VASP 6.6.1 calculations at the mBJ level gave the effective electron mass and minimum direct gap of the 12 crystals of three elements listed here. All calculations use structures relaxed earlier with PBE+D3(BJ). Mean atomic masses are taken from the formula and were not calculated.

| crystal | electron mass (mₑ) | mean atomic mass (u) | minimum direct gap (eV) |
|---|---|---|---|
| In2TeSe (R3m) | 0.1 | 109.1 | 0.7 |
| Sn2Se3S (P3m1) | 0.4 | 84.4 | 1.4 |
| HfTiI8 (P2) | 3.0 | 124.2 | 1.5 |
| WMoO4 (P-6m2) | 0.7 | 57.3 | 1.5 |
| WMoS4 (R3m) | 0.7 | 68.0 | 1.5 |
| AuBiCl4 (C2/m) | 1.0 | 91.3 | 1.6 |
| CdPbO2 (P2_1/m) | 0.4 | 87.9 | 1.8 |
| Hf2SeS3 (P3m1) | 0.7 | 88.7 | 2.0 |
| Ga2SeS (P6_3mc) | 0.6 | 62.6 | 2.3 |
| SiCO4 (Cmmm) | 0.5 | 17.3 | 3.5 |
| MgHfO3 (P4mm) | 0.5 | 50.2 | 5.1 |
| AlHO2 (Cmc2_1) | 0.5 | 15.0 | 7.7 |

The minimum direct gap tends to be smaller where the mean atomic mass is higher. Hf2SeS3 runs against this: its mean atomic mass is higher than that of WMoO4 (88.7 u against 57.3 u), but its minimum direct gap is larger (2.0 eV against 1.5 eV). The minimum direct gap averages 3.9 eV over the 5 crystals that contain oxygen and 1.6 eV over all others. AlHO2 has the largest minimum direct gap in the table (7.7 eV), and In2TeSe has the smallest (0.7 eV).